Calculated band gap and electron affinity of films that contain sulfur

The following table contains 6 films that contain sulfur. For each, the band gap and electron affinity were computed with PBEsol in VASP 6.6.1.

```
crystal,crystal structure,film,band gap (eV),electron affinity (eV)
Ir2SbAsS2(001),P2_1,17.7 Å,0.42,4.6
Cd5Se2S3(110),–,"10 Å, Se at the surface",1.37,4.3
Zn2CdHgS4(010),Cm,9.9 Å,1.59,4.3
MgCd2S3(010),Imm2,18.4 Å,1.88,4.4
LiGaS2(100),Pna2_1,6.5 Å,2.47,3.5
KInS2(11-20),R-3m,3.9 Å,2.70,2.7
```

Of the crystals in the table, Ir2SbAsS2(001) has the largest electron affinity at 4.6 eV, and KInS2(11-20) the smallest at 2.7 eV. As a rule, the crystals whose band gap is larger are those whose electron affinity is smaller. The tendency is not without exceptions. Not every pair follows the trend, however. MgCd2S3(010) has a larger band gap than Cd5Se2S3(110), with 1.88 eV compared with 1.37 eV, but its electron affinity of 4.4 eV is larger than the 4.3 eV of Cd5Se2S3(110).